Calculated with PET-OMat-S in UPET 0.3.1, the density, formation energy and mean nearest-neighbour distance of 15 crystals of three elements are collected in the table below. Mean atomic mass in the table comes from the chemical formula, not from the calculations.

```
crystal      structure  density (g/cm³)  mean atomic mass (u)  formation energy (eV/atom)  mean nearest-neighbour distance (Å)
Ga2WB2            Imm2              9.0                    69                      0.2826                                2.049
In3Cu4Au         P-6m2              9.1                    99                      0.1700                                2.659
MnZnW             Ama2             12.6                   101                      0.1644                                2.415
VRu2N3             P-6              7.9                    49                      0.0924                                1.976
MgCuBi    half-Heusler              7.4                    99                     -0.1004                                2.784
Mg3ScAg4         Im-3m              5.9                    69                     -0.2062                                2.926
InAgSe2           Amm2              5.4                    95                     -0.3610                                2.622
InAuPd2        Heusler             12.7                   131                     -0.4130                                2.816
Pb2TeS              Cm              7.3                   144                     -0.4485                                2.905
Zn2SeS          Pmc2_1              4.6                    60                     -0.7569                                2.394
KCrSe2            R-3m              4.3                    62                     -0.8287                                2.760
BaAg2S2         I4/mmm              6.0                    83                     -0.8488                                2.827
Nb2VN3          I4/mmm              7.3                    46                     -0.9335                                2.114
Na3LiCl4         P-43m              1.6                    27                     -1.9026                                2.528
KYS2              R-3m              3.0                    48                     -1.9120                                2.880
```

Formation energy ranges from -1.9120 eV/atom for KYS2 up to 0.2826 eV/atom for Ga2WB2. Formation energy and density tend to rise together here, with some exceptions. Compare VRu2N3 with InAuPd2. The formation energy of VRu2N3 is higher (0.0924 eV/atom against -0.4130 eV/atom), yet its density (7.9 g/cm³) is lower than that of InAuPd2 (12.7 g/cm³). Averaged over the 4 crystals that contain sulfur, the formation energy is -0.9915 eV/atom, against -0.3669 eV/atom for the rest.